Using r2SCAN+D3(BJ) within the unnamed code, we calculated the minimum direct gap and electron affinity of 6 films that contain copper. The results are collected in the table.

\begin{tabular}{lrrrr}
\hline
crystal & crystal structure & film & minimum direct gap (eV) & electron affinity (eV) \\
\hline
LiCuS(11-20) & P6\_3/mmc & 3.9 Å & 2.690 & 1.50 \\
CuScO2(11-20) & P6\_3/mmc & 6.5 Å & 2.519 & 1.80 \\
AlCuO2(10-10) & P6\_3/mmc & 12.3 Å & 2.372 & 3.06 \\
ScGaCu2O4(11-20) & P-3m1 & 7.7 Å & 1.301 & 3.06 \\
ScInCu2O4(11-20) & P-3m1 & 8.1 Å & 0.800 & 3.56 \\
InCuSe2(110) & I-42d & 10.2 Å & 0.813 & 4.31 \\
\hline
\end{tabular}

The largest minimum direct gap in the table, 2.690 eV, belongs to LiCuS(11-20), and the smallest, 0.800 eV, to ScInCu2O4(11-20). A larger minimum direct gap is, for the most part, accompanied by a smaller electron affinity. This tendency is not without exceptions. Although InCuSe2(110) has the larger minimum direct gap (0.813 eV against 0.800 eV for ScInCu2O4(11-20)), its electron affinity of 4.31 eV is larger than that of ScInCu2O4(11-20), 3.56 eV.